# Calculated Fermi velocity and lattice parameter a for crystals with the Heusler structure that contain tin

In this exercise we look at 12 crystals with the Heusler structure that contain tin. Their Fermi velocity and lattice parameter a were calculated with LDA, using SIESTA 5.4.2, and are listed in the table. Unlike the other columns, the mean atomic mass is not calculated but taken from the formula.

| crystal | mean atomic mass (u) | mean Fermi velocity (×10⁵ m/s) | a (Å) |
|---|---|---|---|
| Co2NiSn | 74 | 1.957 | 5.7987 |
| CoCu2Sn | 76 | 4.081 | 5.9183 |
| TiFe2Sn | 70 | 1.940 | 5.9259 |
| NiCu2Sn | 76 | 7.656 | 5.9283 |
| Mn2WSn | 103 | 2.900 | 5.9864 |
| Cu2PdSn | 88 | 10.116 | 6.0876 |
| FeRu2Sn | 94 | 3.144 | 6.1224 |
| Cu2AgSn | 88 | 12.671 | 6.1985 |
| LiPd2Sn | 85 | 8.896 | 6.2113 |
| LiPt2Sn | 129 | 8.010 | 6.2482 |
| LiAg2Sn | 85 | 12.503 | 6.4813 |
| Li2CdSn | 61 | 9.906 | 6.4974 |

On the whole, the Fermi velocity is higher where the lattice parameter a is larger. LiPt2Sn goes against this tendency. Its lattice parameter a is larger than that of Cu2PdSn (6.2482 Å against 6.0876 Å), yet its Fermi velocity, 8.010 ×10⁵ m/s, is lower than the 10.116 ×10⁵ m/s of Cu2PdSn. The 4 crystals that contain lithium have a mean lattice parameter a of 6.3595 Å. For the others, the mean is 5.9958 Å.